The table below lists the density, volume per atom and formation energy of 9 crystals that contain niobium, as calculated with rev-vdW-DF2 in CP2K 2026.2. The column of mean atomic masses was derived from the formulas, not from the calculations.

```
crystal       structure  density (g/cm³)  volume per atom (Å³)  mean atomic mass (u)  formation energy (eV/atom)
NbS2Cl2            C2/m             3.48                  21.7                  45.6                     -1.2375
Nb3MoS8              Cm             4.59                  19.0                  52.6                     -1.1893
Li2NbSe2           Fmm2             4.20                  20.9                  52.9                     -0.6296
ScNb2InSe4S4         Cm             4.76                  22.9                  65.8                     -1.0139
TaNb2N3           P-6m2            10.45                  10.8                  68.1                     -1.4393
NbSn2Se3S3         P3m1             5.19                  23.6                  73.7                     -0.5257
TaNbAu2S6        Pmc2_1             6.70                  21.3                  86.0                     -0.7137
Nb6InPb            Pm-3             9.49                  19.2                 109.9                      0.1231
Ta3NbC2            C2/m            13.21                  13.8                 110.0                     -0.6701
```

The mean atomic mass and the density are seen to rise together in most cases, so that crystals with a higher mean atomic mass tend to show a higher density. An exception to this is found in TaNbAu2S6 and TaNb2N3. The mean atomic mass of TaNbAu2S6 is higher (86.0 u against 68.1 u), yet its density is lower, at 6.70 g/cm³ compared with 10.45 g/cm³. Although the atoms of TaNbAu2S6 are heavier, TaNbAu2S6 is the less dense of the two. This is explained by the volume per atom: 21.3 Å³ for TaNbAu2S6 against 10.8 Å³ for TaNb2N3. Since density is mean atomic mass divided by volume per atom, the larger volume more than makes up for the heavier atoms. Of the crystals listed, Ta3NbC2 has the highest density (13.21 g/cm³), while NbS2Cl2 has the lowest density (3.48 g/cm³). If the crystals that contain tantalum are taken separately, 3 in number, their mean density is found to be 10.12 g/cm³, compared with 5.29 g/cm³ for the remainder.